**Data for crystals of space group P2/m: densities of states near the Fermi level**

The table below lists the densities of states near the Fermi level of 13 crystals of space group P2/m, as I calculated them with PBE in GPAW 26.7.0. The structures used here were relaxed beforehand with PBEsol. Unlike the other columns, the mean atomic mass comes from the formula, not from the calculations. Whether all of these crystals can actually be made is not settled by calculations like these, and some exist only on paper.

```
crystal	mean atomic mass (u)	DOS within 0.2 eV of the Fermi level (states/eV per atom)
AlW7	164.2	0.49
Au3Pd2Si3Bi2	130.6	0.32
TaMo5	110.1	0.50
NiSbSe4	82.7	0.48
HfTiTa2N4	80.5	0.39
HfTiTaNbN4	69.5	0.38
Cr7W	68.5	0.71
ZrWMo2N4	65.4	0.45
HfNb2MoN4	64.5	0.27
ZrHfNb2N4	63.9	0.35
HfTiNb2N4	58.5	0.40
ZrTi2WN4	53.4	0.42
MgAl	25.6	0.45
```

Knowing the density of states near the Fermi level of a crystal in this table tells little about its mean atomic mass. For the crystals that contain tungsten, 4 in all, the density of states near the Fermi level averages 0.52 states/eV per atom, while the others average 0.39 states/eV per atom. Of the crystals listed, Cr7W has the highest density of states near the Fermi level (0.71 states/eV per atom) and HfNb2MoN4 the lowest density of states near the Fermi level (0.27 states/eV per atom).